Using Quantum ESPRESSO 7.5 with PBEsol, the density of states near the Fermi level and outward shift of the neighbours were calculated for 7 point defects in crystals that contain nitrogen, and the table below gives the values.

| crystal | crystal structure | defect | DOS within 0.4 eV of the Fermi level (states/eV per atom) | mean outward shift of neighbours (Å) |
|---|---|---|---|---|
| CuRh2N2Cl2 | R3m | Cu-on-Rh antisite (site 2 of 2), cell of 28 atoms | 0.50 | 0.1 |
| TaMoN2 | P-6m2 | Ta-on-Mo antisite, cell of 36 atoms | 0.40 | 0.0 |
| ZrNbCN | R3m | N-on-C antisite, cell of 28 atoms | 0.33 | 0.0 |
| ZrTiN2 | R-3m | Zr vacancy, cell of 27 atoms | 0.29 | 0.0 |
| TaVN2 | P-6 | V vacancy (site 2 of 3), cell of 35 atoms | 0.28 | 0.1 |
| Hf3TiC2N2 | R3m | Hf vacancy (site 1 of 3), cell of 31 atoms | 0.19 | 0.1 |
| TaNb3N4 | C2 | Nb-on-Ta antisite, cell of 32 atoms | 0.11 | 0.0 |

Within this set, the outward shift of the neighbours and the density of states near the Fermi level do not follow each other in any clear way.